### Table of band gap, ionisation energy and electron affinity for films that contain magnesium

Calculations with HSE06+D3(BJ) in VASP gave the band gap, ionisation energy and electron affinity shown below for 8 films that contain magnesium. Structures: relaxed in advance with PBEsol, not with the method used for these values.

| crystal | crystal structure | film | band gap (eV) | ionisation energy (eV) | electron affinity (eV) |
|---|---|---|---|---|---|
| MgF2(001) | rutile | 4.6 Å | 7.588 | 9.2 | 1.6 |
| MgO(11-20) | wurtzite | 5.0 Å | 4.229 | 6.5 | 2.2 |
| Mg2Ge(111) | antifluorite | 7.3 Å | 1.159 | 3.6 | 2.5 |
| MgSnO2(010) | P2_1/m | 5.3 Å | 2.284 | 5.0 | 2.8 |
| Mg4TeSe3(010) | Cm | 6.5 Å | 3.565 | 6.5 | 3.0 |
| MgZn3SeS3(010) | Cm | 9.7 Å | 3.731 | 6.8 | 3.0 |
| MgGeN2(11-20) | P3m1 | 9.6 Å | 1.973 | 5.6 | 3.6 |
| MgZn2O3(10-10) | – | 10 Å, Zn at the surface | 1.059 | 6.0 | 5.0 |

Of all entries, MgF2(001) has the largest band gap (7.588 eV). The smallest belongs to MgZn2O3(10-10) (1.059 eV). Most crystals with a higher ionisation energy also show a larger band gap. One exception is MgZn2O3(10-10) against MgSnO2(010): MgZn2O3(10-10) has the higher ionisation energy (6.0 eV against 5.0 eV), yet its band gap is smaller (1.059 eV against 2.284 eV).